**Calculated electron affinity, ionisation energy and minimum direct gap for films that contain aluminium**

Using VASP with revPBE+D3(BJ), electron affinity, ionisation energy and minimum direct gap were calculated for 8 films that contain aluminium. The table gives the results. The crystal structures were relaxed beforehand with PBE.

| crystal | crystal structure | film | electron affinity (eV) | ionisation energy (eV) | minimum direct gap (eV) |
|---|---|---|---|---|---|
| AlP(110) | zinc blende | 3.9 Å | 3.630 | 5.985 | 2.480 |
| AlInAs2(11-20) | R3m | 4.2 Å | 3.496 | 5.302 | 1.876 |
| AlCuTe2(110) | I-42d | 8.6 Å | 3.918 | 4.932 | 1.300 |
| AlGaInAs3(11-20) | P3m1 | 8.3 Å | 3.785 | 5.003 | 1.218 |
| GaAlAs2(11-20) | R3m | 12.2 Å | 4.005 | 5.045 | 1.210 |
| AlBAs2(11-20) | R3m | 7.4 Å | 4.288 | 5.028 | 1.026 |
| CaAl2Ge2(11-20) | P-3m1 | 4.2 Å | 3.492 | 4.284 | 0.915 |
| AlGaCu2O4(11-20) | P-3m1 | 7.4 Å | 3.671 | 4.583 | 0.913 |

Broadly, where the ionisation energy is higher, the minimum direct gap is larger too. Not every pair fits. GaAlAs2(11-20) has 5.045 eV for the ionisation energy and AlCuTe2(110) has 4.932 eV, but the minimum direct gap of GaAlAs2(11-20) (1.210 eV) is smaller than that of AlCuTe2(110) (1.300 eV). The minimum direct gap ranges from 0.913 eV for AlGaCu2O4(11-20) to 2.480 eV for AlP(110).